**Band gap, minimum optical phonon frequency, volume per atom and formation energy in crystals that contain sulfur, computed values**

We ran PBEsol calculations in the unnamed code for 9 crystals that contain sulfur. The table shows the resulting band gap, minimum optical phonon frequency, volume per atom and formation energy.

| crystal | structure | band gap (eV) | min. optical phonon at Γ (cm⁻¹) | volume per atom (Å³) | formation energy (eV/atom) |
|---|---|---|---|---|---|
| GeSnS4 | P-42_1m | 0.00 | -130 | 21.4 | -0.1554 |
| CsInMoS4 | F-43m | 0.82 | -75 | 53.4 | -0.4259 |
| Cd4As2S | P3m1 | 0.00 | -26 | 28.5 | -0.0897 |
| CsCu3S2 | C2/m | 0.64 | 29 | 18.8 | -0.5099 |
| InAgS2 | I-42d | 0.26 | 34 | 23.9 | -0.4404 |
| BaTiS4 | C2/c | 1.25 | 51 | 26.7 | -1.3633 |
| ReMoS6 | P4/m | 0.00 | 55 | 20.2 | -0.2743 |
| ZrHfS4 | P2_1/m | 0.85 | 55 | 19.5 | -1.5886 |
| Li2H6SeSO10 | P1 | 4.08 | 56 | 9.9 | -1.2989 |

Crystals with a larger band gap tend to have a lower formation energy. The trend is not strict. For Li2H6SeSO10 the band gap is 4.08 eV, for ZrHfS4 it is 0.85 eV. So Li2H6SeSO10 has the larger band gap. But the formation energy of Li2H6SeSO10 (-1.2989 eV/atom) is higher than that of ZrHfS4 (-1.5886 eV/atom). The formation energy spans from -1.5886 eV/atom for ZrHfS4 to -0.0897 eV/atom for Cd4As2S. Look at the sign of each phonon frequency. The program prints an imaginary frequency as a negative value. Such a value shows that the structure is not stable in this form.